The maximum gap near the Fermi level, change in volume per atom and substitution energy of 8 arsenic-doped crystals are listed below. They were computed with VASP 6.6.1, using rev-vdW-DF2.

```
crystal	crystal structure	defect	max. gap near the Fermi level (eV)	change in volume (%)	substitution energy (eV)
ZnPbS2	R3m	As-doped, cell of 28 atoms	0.43	0.6	2.19
W2TeS3	P3m1	As-doped, cell of 24 atoms	0.35	-0.1	1.78
Mo4Te5S3	Pm	As-doped, cell of 24 atoms	0.45	-0.4	1.78
WSeS	P-3m1	As-doped, cell of 24 atoms	0.68	-0.8	1.46
WMoSe2S2	P3m1	As-doped, cell of 24 atoms	0.67	-0.8	1.42
Mo2Se3S	P3m1	As-doped, cell of 24 atoms	0.59	-0.9	1.33
SbI3	R-3	As-doped, cell of 32 atoms	1.93	-1.3	0.62
BiI	C2/m	As-doped, cell of 24 atoms	0.60	-1.4	0.12
```

At the top of the range in maximum gap near the Fermi level stands As-doped SbI3, with 1.93 eV. At the bottom stands As-doped W2TeS3, with 0.35 eV. The change in volume per atom and the maximum gap near the Fermi level tend to move in opposite directions. Where the change in volume per atom is larger, the maximum gap near the Fermi level is mostly smaller. The tendency fails for As-doped WSeS and As-doped BiI. Of the two, As-doped WSeS has the larger change in volume per atom, with −0.8 % against −1.4 %. But the maximum gap near the Fermi level of As-doped WSeS is larger: 0.68 eV against 0.60 eV. All defects here carry no charge. The energies refer to exchange of atoms with the pure elements.